The following table gives calculated shear modulus, bulk modulus, lattice parameter a and elastic constant C44 for 9 crystals of space group P-4m2 that contain nitrogen. The calculations used MACE-MPA-0 and were carried out in MACE.

| crystal | shear modulus (GPa) | bulk modulus (GPa) | a (Å) | C44 (GPa) |
|---|---|---|---|---|
| GaAlN2 | 105.6 | 170.81 | 3.16 | 156.49 |
| Zr2Mn3Fe3N2 | 63.9 | 146.83 | 3.88 | 59.69 |
| Sc2AlInN4 | 46.5 | 137.63 | 3.46 | 56.69 |
| Al2PN | 52.5 | 126.52 | 3.40 | 79.85 |
| GaInN2 | 58.4 | 121.06 | 3.37 | 78.93 |
| ScInN2 | 41.8 | 118.71 | 3.53 | 48.39 |
| Ga2PN | 35.6 | 80.01 | 3.51 | 43.42 |
| In2PN | 26.4 | 76.93 | 3.87 | 33.62 |
| RbScFeN2 | 13.0 | 39.11 | 3.89 | 0.76 |

The table shows a positive tendency between shear modulus and elastic constant C44. A higher shear modulus mostly comes with a higher elastic constant C44. Zr2Mn3Fe3N2 and Al2PN go against this tendency. The shear modulus of Zr2Mn3Fe3N2 (63.9 GPa) is higher than that of Al2PN (52.5 GPa), yet its elastic constant C44 (59.69 GPa) is lower than the elastic constant C44 of Al2PN (79.85 GPa). The highest shear modulus in the table belongs to GaAlN2, and the lowest shear modulus belongs to RbScFeN2. Calculations of this kind do not tell us whether all of these crystals can be made, and some of them exist only on paper.